We calculated the band gap, volume per atom, density and formation energy of 12 crystals of space group P1. The method was PBEsol, and the program was VASP. The results fill the table below.

```
crystal	band gap (eV)	volume per atom (Å³)	density (g/cm³)	formation energy (eV/atom)
Ga2In2SbAsP2	0.0	25.355	5.14	-0.192
AlIn4SbAsP3	0.6	26.335	4.89	-0.217
Ta2NbW3C5	0.0	11.407	14.11	-0.307
AlGa10SbP12	0.3	20.615	4.09	-0.308
SiSnSe2S2	1.6	26.452	3.86	-0.426
ZrVTe3S5	0.0	22.055	5.16	-0.568
SrCa3In2Pd4	0.0	23.015	6.23	-0.685
Al2Ga4PN5	1.3	12.364	4.86	-0.690
MgZn3Si4N8	3.4	10.372	4.45	-1.030
Mg4ZrSi2SnN8	2.5	12.269	4.02	-1.095
LiMg2Ag3C4O12	1.7	10.685	4.37	-1.520
Na2CaZrO4	3.4	12.921	3.88	-2.723
```

The density and the band gap tend to move in opposite directions. Where the density is higher, the band gap is usually smaller. Not every crystal fits. MgZn3Si4N8 has a higher density than SiSnSe2S2, 4.45 g/cm³ against 3.86 g/cm³. Yet its band gap is larger, 3.4 eV against 1.6 eV. Likewise, compare Al2Ga4PN5 with AlGa10SbP12. The density is 4.86 g/cm³ for Al2Ga4PN5 and 4.09 g/cm³ for AlGa10SbP12. The band gap is 1.3 eV for Al2Ga4PN5 and 0.3 eV for AlGa10SbP12. Here the crystal with the higher density has the band gap that is larger. Compare AlGa10SbP12 and Mg4ZrSi2SnN8. Their density barely differs: 4.09 g/cm³ against 4.02 g/cm³. Their band gap does: 0.3 eV against 2.5 eV. 3 crystals in the table contain magnesium. Their mean band gap is 2.5 eV. For the rest, it is 0.8 eV.

The band gaps here come from PBEsol. Such values are usually smaller than measured ones.